# Table of density and volume per atom for crystals of space group Pmn2_1 that contain oxygen

For 11 crystals of space group Pmn2_1 that contain oxygen, the density and volume per atom were calculated with PET-MAD-S 1.6 using UPET. The values are given below. Unlike the other columns, the mean atomic mass is taken from the formula rather than from the calculations.

| crystal | density (g/cm³) | volume per atom (Å³) | mean atomic mass (u) |
|---|---|---|---|
| AlHO2 | 3.5 | 7.1 | 15.00 |
| GaHO2 | 5.4 | 7.9 | 25.68 |
| SiGeO4 | 5.3 | 8.5 | 27.45 |
| InHO2 | 6.1 | 10.0 | 36.96 |
| Li3AsO4 | 3.2 | 10.3 | 19.97 |
| Li3VO4 | 2.7 | 10.5 | 16.97 |
| Li3TaO4 | 4.9 | 11.2 | 33.22 |
| HfWO4 | 9.9 | 11.9 | 71.05 |
| TaNbO5 | 6.0 | 13.9 | 50.55 |
| HfMoO5 | 5.9 | 14.3 | 50.63 |
| ZrTiO4 | 3.0 | 18.9 | 33.85 |

The largest volume per atom in the table is found for ZrTiO4 (18.9 Å³), and the smallest volume per atom for AlHO2 (7.1 Å³). Where a crystal has a higher mean atomic mass than another, its volume per atom is in most cases larger as well. A counterexample is given by SiGeO4 and Li3VO4. Although SiGeO4 has the higher mean atomic mass (27.45 u against 16.97 u), a smaller volume per atom is obtained for it (8.5 Å³ against 10.5 Å³). Likewise, for HfWO4 and ZrTiO4 the mean atomic mass is higher for HfWO4 (71.05 u against 33.85 u), while the volume per atom of HfWO4 is smaller (11.9 Å³ against 18.9 Å³). A pair with nearly identical mean atomic mass is Li3TaO4 and ZrTiO4, at 33.22 u and 33.85 u. Their values of volume per atom, 11.2 Å³ and 18.9 Å³, are quite different. Of the crystals listed, 3 contain hydrogen. Their mean volume per atom is 8.3 Å³, against 12.4 Å³ for the remainder. The series AlHO2 7.1 Å³, GaHO2 7.9 Å³, InHO2 10.0 Å³ differs only in one element, taken from successive rows of the same group. The volume per atom rises steadily along it.